Calculated values of band gap and ionisation energy follow for 18 films that contain oxygen. Method: HSE06. Program: VASP. Before these calculations, each structure was relaxed using PBEsol.

```
crystal            crystal structure                     film  band gap (eV)  ionisation energy (eV)
AlInCu2O4(11-20)               P-3m1                    7.7 Å           1.54                    5.29
GaPO4(100)                       I-4                    4.9 Å           4.85                    9.45
BaBiBrO2(100)                   I4mm                    8.1 Å           2.98                    5.54
MgZnO2(100)                     Pmmn                    9.0 Å           2.42                    5.87
La2ScInO6(010)                P2_1/c                    8.5 Å           4.06                    6.48
Sc2InCu3O6(11-20)                  –  10 Å, In at the surface           2.04                    4.99
SnO2(0001)                    P3_121                   10.4 Å           3.31                    8.52
TiO2(001)                          –    9 Å, O at the surface           4.17                    7.62
Mg2ZnO3(10-10)                 P-3m1                   10.4 Å           1.19                    4.90
Si6SO11(10-11)                     –   14 Å, S at the surface           2.38                    7.25
Li2O(311)                          –  14 Å, Li at the surface           3.90                    5.08
KSbO2(001)                      C2/c                   11.5 Å           2.86                    5.16
GaInO3(10-10)               P6_3/mmc                   11.5 Å           2.53                    7.00
SiGeN2O(001)                    P2_1                   19.2 Å           4.28                    7.43
Ge3Se2O4(101)                      –   7 Å, Se at the surface           1.44                    5.79
Y2TeO2(100)                   I4/mmm                    7.8 Å           1.39                    3.32
ZrHfO4(001)                        –    7 Å, O at the surface           5.20                    6.87
NiWO4(001)                      P2/c                    4.9 Å           3.79                    8.25
```

At the top of the range in band gap stands ZrHfO4(001), with 5.20 eV. At the bottom stands Mg2ZnO3(10-10), with 1.19 eV. A larger band gap tends to go with a higher ionisation energy, though not in every case. Li2O(311) and Si6SO11(10-11) are an exception. The band gap of Li2O(311), 3.90 eV, exceeds that of Si6SO11(10-11), 2.38 eV, yet the ionisation energy of Li2O(311) is lower: 5.08 eV against 7.25 eV.